### Computed substitution energy and gap between filled and empty levels of point defects in crystals that contain barium

Gathered in the table are 11 point defects in crystals that contain barium, together with their substitution energy and gap between filled and empty levels as calculated with the unnamed plane-wave code using r2SCAN.

```
crystal     crystal structure                      defect  substitution energy (eV)  gap between filled and empty levels (eV)
Ba2LaRuO6                 P-1  Mn-doped, cell of 40 atoms                    −1.170                                       0.0
Ba2MgP2                  Ibam   O-doped, cell of 30 atoms                    −1.058                                       0.0
BaLa2PdO5              P4/mbm  Fe-doped, cell of 36 atoms                    −0.914                                       1.4
BaYAgTe3                 Cmcm  Sr-doped, cell of 36 atoms                     0.476                                       1.1
BaNiO2                   Cmcm  Cu-doped, cell of 32 atoms                     0.826                                       0.4
Ba2In2O5                 Ima2  Pb-doped, cell of 36 atoms                     2.376                                       0.0
Ba2SnO4                I4/mmm  Pb-doped, cell of 35 atoms                     2.791                                       2.8
BaAl2Se2S2               Cccm   P-doped, cell of 28 atoms                     3.015                                       0.7
BaGeB2O6                  R-3   N-doped, cell of 40 atoms                     4.807                                       2.2
Ba2ZrTiO6                Pmm2  In-doped, cell of 40 atoms                     6.591                                       0.0
Ba3Nb2O8                 R-3m  Sn-doped, cell of 26 atoms                     7.666                                       0.0
```

Knowing the substitution energy of a crystal in this set says little about its gap between filled and empty levels, since the two vary without any evident pattern. The defect energies are for neutral defects, with atoms exchanged with the pure elements.